Crystals that contain gallium: mean nearest-neighbour distance and density

Calculations with MACE-MPA-0 in MACE 0.3.16 provided the mean nearest-neighbour distance and density of 8 crystals that contain gallium, which are summarized in the table below. Note on the table: the mean atomic mass follows from the formula and is not an output of the calculations.

| crystal | structure | mean atomic mass (u) | mean nearest-neighbour distance (Å) | density (g/cm³) |
|---|---|---|---|---|
| ZnGaHgSb2 | P2/m | 115.84 | 2.899 | 7.04 |
| Y4AlGaAs6 | P3m1 | 75.16 | 2.665 | 4.08 |
| GaIn2P3 | I-4m2 | 65.38 | 2.500 | 4.39 |
| GaInP2 | Pmc2_1 | 61.62 | 2.442 | 4.31 |
| GaNi3Bi | P-6m2 | 90.96 | 2.436 | 9.57 |
| Ga2BAs3 | P3m1 | 62.50 | 2.297 | 5.06 |
| Ga4In4As5N3 | P3m1 | 72.18 | 2.296 | 5.51 |
| Mg5ZnAl3GaO12 | Cm | 24.07 | 1.946 | 3.62 |

The density and the mean atomic mass tend to rise together: a higher density usually comes with a higher mean atomic mass. An exception is found in Ga2BAs3 and Y4AlGaAs6. The density is 5.06 g/cm³ for Ga2BAs3 and 4.08 g/cm³ for Y4AlGaAs6, so Ga2BAs3 has the higher density, while its mean atomic mass, 62.50 u, is lower than that of Y4AlGaAs6, 75.16 u.

Y4AlGaAs6 is less dense than Ga2BAs3 even though its atoms are heavier. The reason is that they take up more room, with a volume per atom of 30.623 Å³ against 20.523 Å³, and density is the mean atomic mass divided by the volume per atom. The density ranges from 3.62 g/cm³ for Mg5ZnAl3GaO12 to 9.57 g/cm³ for GaNi3Bi.